### Crystals that contain phosphorus: density and volume per atom

Calculations with LDA in VASP give the density and volume per atom for the 8 crystals that contain phosphorus in the table below. The mean atomic mass column is read off the formula of each crystal and was not calculated.

| crystal | structure | density (g/cm³) | mean atomic mass (u) | volume per atom (Å³) |
|---|---|---|---|---|
| FeP2 | Pnnm | 5.4 | 39.3 | 12.07 |
| LaRuPO | P4/nmm | 7.2 | 71.7 | 16.52 |
| LaP | CsCl type | 8.3 | 84.9 | 17.06 |
| Zn3P2 | Pn-3m | 5.0 | 51.6 | 17.22 |
| InP3 | R-3m | 4.5 | 51.9 | 19.13 |
| BaMgPF | P4/nmm | 4.2 | 52.9 | 20.94 |
| Ca3AsP | Pm-3m | 2.7 | 45.2 | 28.28 |
| Ca3SbP | Pm-3m | 3.1 | 54.6 | 29.10 |

The volume per atom and the density tend to move in opposite directions: crystals with a larger volume per atom usually have a lower density. LaP and FeP2 go against this. Although LaP has the larger volume per atom of the two (17.06 Å³ and 12.07 Å³), its density of 8.3 g/cm³ is higher than the 5.4 g/cm³ of FeP2. One might expect LaP to be less dense than FeP2, since each atom takes up more room. Its atoms, however, are heavier on average (84.9 u compared with 39.3 u), and this is why LaP ends up denser. Although LaP and Zn3P2 are nearly equal in volume per atom, at 17.06 Å³ and 17.22 Å³, they differ clearly in density, at 8.3 g/cm³ and 5.0 g/cm³. With LDA, calculated volumes tend to be a little smaller than measured ones, which makes the densities a little too high.